Calculations with LDA, carried out in Elk 10.4.9, yielded the band gaps of the 6 crystals that contain lead shown in the table. The structures used had been relaxed beforehand with HSE06. No calculation is involved in the mean atomic mass, which is given by the formula of each crystal.

| crystal | structure | mean atomic mass (u) | band gap (eV) |
|---|---|---|---|
| PbTe | rock salt | 167.4 | 0.70 |
| PbSe | rock salt | 143.1 | 0.26 |
| Ge3PbTe4 | R3m | 116.9 | 0.50 |
| MgPb2SeS2 | I4/mmm | 97.0 | 0.85 |
| ZrSnPb2O6 | P4/mmm | 72.0 | 2.30 |
| NbAlPb2O6 | Fm-3m | 63.0 | 2.55 |

As a rule, crystals whose mean atomic mass is higher have a smaller band gap. The tendency is not followed by PbTe and PbSe. Although the mean atomic mass of PbTe is higher (167.4 u against 143.1 u), its band gap is larger than that of PbSe (0.70 eV against 0.26 eV). With 2.55 eV, the band gap of NbAlPb2O6 is the largest in the table. That of PbSe, 0.26 eV, is the smallest. Measured band gaps are usually larger than those calculated with LDA. It cannot be concluded from these calculations that all of the crystals can be made. Some exist only on paper.